For 8 crystals of three elements, the Young's modulus, bulk modulus and Poisson's ratio were calculated with vdW-DF2, using VASP 6.6.1, and the results are collected in the following table.

| crystal | structure | Young's modulus (GPa) | bulk modulus (GPa) | Poisson's ratio |
|---|---|---|---|---|
| CSO | R3m | 10 | 8.3 | 0.298 |
| Si7PbC8 | F-43m | 346 | 166.9 | 0.154 |
| SeCO | R3m | 10 | 7.8 | 0.282 |
| LiBS2 | I-42d | 102 | 68.5 | 0.251 |
| Mg4SeO3 | Pm-3m | 174 | 99.6 | 0.209 |
| MnCoF6 | R-3 | 74 | 35.6 | 0.155 |
| Ti2CoW | P4/mmm | 148 | 156.7 | 0.343 |
| MnNiF6 | R-3 | 83 | 41.2 | 0.164 |

Crystals with a higher Young's modulus are generally found to have a higher bulk modulus as well, although the trend is not followed in every case. The trend does not hold for Mg4SeO3 and Ti2CoW: although Mg4SeO3 has the higher Young's modulus of the two (174 GPa against 148 GPa), its bulk modulus of 99.6 GPa is lower than the 156.7 GPa of Ti2CoW.